### Computed volume per atom, band gap and density for crystals that contain cadmium

For 11 crystals that contain cadmium, the volume per atom, band gap and density were calculated with SCAN using GPAW and are given below. The column with the mean atomic mass follows from the formula alone.

\begin{tabular}{lrrrr}
\hline
crystal & volume per atom (Å³) & mean atomic mass (u) & band gap (eV) & density (g/cm³) \\
\hline
MgCdS2 (P-4m2) & 23.8 & 50.21 & 2.6 & 3.50 \\
MgCd3S4 (P-43m) & 24.4 & 61.22 & 2.0 & 4.16 \\
Cd4SeS3 (P-43m) & 25.9 & 78.10 & 1.3 & 5.00 \\
CdTe (wurtzite) & 34.6 & 120.00 & 1.0 & 5.77 \\
Cd2TeSe (P-4m2) & 31.4 & 107.85 & 0.8 & 5.70 \\
Cd4TeSe3 (Cm) & 30.0 & 101.77 & 0.8 & 5.64 \\
Cd2TeSe (P3m1) & 31.5 & 107.85 & 0.6 & 5.69 \\
AlCdCuHgSe4 (I-4) & 24.9 & 89.93 & 0.4 & 6.00 \\
CaCd (CsCl type) & 27.2 & 76.24 & 0.0 & 4.66 \\
Cd2Pt (antifluorite) & 21.1 & 139.97 & 0.0 & 11.01 \\
CdO (rock salt) & 13.0 & 64.20 & 0.0 & 8.22 \\
\hline
\end{tabular}

The 3 crystals that contain sulfur have a mean band gap of 2.0 eV. For the others, the mean is 0.5 eV. The band gap and the density tend to run in opposite directions: a larger band gap usually comes with a lower density. The tendency fails for CdTe and CaCd. Although CdTe has the larger band gap, 1.0 eV against 0.0 eV, its density of 5.77 g/cm³ is higher than the 4.66 g/cm³ of CaCd.